We calculate the minimum direct gap and effective hole mass of 12 crystals of space group Cm with LDA, using CP2K 2026.2, and collect the results in the table below. We take the crystal structures as relaxed with r2SCAN and do not relax them again. We compute the mean atomic mass from the formula rather than from the simulations.

\begin{tabular}{lrrr}
\hline
crystal & mean atomic mass (u) & minimum direct gap (eV) & hole mass (mₑ) \\
\hline
Zn5HgTe6 & 107.76 & 0.76 & 0.14 \\
Cd5Se2S3 & 81.62 & 0.50 & 0.17 \\
Si13Ge & 31.27 & 0.74 & 0.21 \\
Al6As5P & 47.29 & 1.82 & 0.25 \\
ScAlN2 & 24.99 & 0.53 & 0.33 \\
ScAl2B5P8 & 25.05 & 0.37 & 0.34 \\
Al5SbAs3P & 51.24 & 0.88 & 0.34 \\
YScInN3 & 48.45 & 1.21 & 0.45 \\
Ga3AlN4 & 36.52 & 2.39 & 0.56 \\
AlGaB2N4 & 21.79 & 4.07 & 0.69 \\
Al4Ga3InN8 & 34.00 & 2.15 & 0.77 \\
ScAl4Ga3N8 & 29.63 & 3.10 & 1.36 \\
\hline
\end{tabular}

Among the crystals, ScAl4Ga3N8 reaches the largest effective hole mass with 1.36 mₑ, while Zn5HgTe6 shows the smallest effective hole mass with 0.14 mₑ. The table shows a tendency for the effective hole mass to increase with the minimum direct gap. Zn5HgTe6 departs from this tendency. Its minimum direct gap is larger than that of ScAl2B5P8 (0.76 eV against 0.37 eV), but its effective hole mass is smaller (0.14 mₑ against 0.34 mₑ). Grouping the 4 crystals that contain gallium gives a mean effective hole mass of 0.84 mₑ. Outside this group the mean is 0.28 mₑ.